Here are 12 films with (010) faces, and for each one we've got the mean nearest-neighbour distance and surface energy, computed with PET-OMAD-S+D3(BJ) using UPET 0.3.1.

\begin{tabular}{lrrrr}
\hline
crystal & crystal structure & film & mean nearest-neighbour distance (Å) & surface energy (J/m²) \\
\hline
ZnCdSe2(010) & Cm & 6.2 Å & 2.443 & 0.6 \\
Bi3SbTe4Se2(010) & Cm & 4.3 Å & 2.732 & 0.6 \\
Mg2CdSe3(010) & Cc & 6.3 Å & 2.517 & 0.7 \\
SrSnS3(010) & Pnma & 5.8 Å & 2.515 & 0.9 \\
AlGa2As3(010) & Imm2 & 18.1 Å & 2.422 & 0.9 \\
HfSnO4(010) & P2\_1/m & 6.9 Å & 1.986 & 1.7 \\
ScAlIn2N4(010) & Cm & 3.4 Å & 1.903 & 1.7 \\
Lu2Sc3N5(010) & Immm & 4.6 Å & 2.152 & 1.8 \\
Ga3InN4(010) & Cm & 6.5 Å & 1.906 & 2.0 \\
Si2N2O(010) & Cmc2\_1 & 8.3 Å & 1.646 & 2.4 \\
Mg3ZnO4(010) & C2/m & 7.5 Å & 2.026 & 2.6 \\
HfO2(010) & P2\_1/c & 7.8 Å & 2.001 & 3.2 \\
\hline
\end{tabular}

Crystals with a higher surface energy mostly have a smaller mean nearest-neighbour distance. One exception is Mg3ZnO4(010) against ScAlIn2N4(010): Mg3ZnO4(010) has the higher surface energy (2.6 J/m² versus 1.7 J/m²), but its mean nearest-neighbour distance is larger, 2.026 Å versus 1.903 Å.

Compare HfO2(010) with Ga3InN4(010) as well: HfO2(010) has a higher surface energy, 3.2 J/m² against 2.0 J/m², and still its mean nearest-neighbour distance of 2.001 Å is larger than the 1.906 Å we get for Ga3InN4(010). The largest mean nearest-neighbour distance in the table belongs to Bi3SbTe4Se2(010), at 2.732 Å, and the smallest to Si2N2O(010), at 1.646 Å.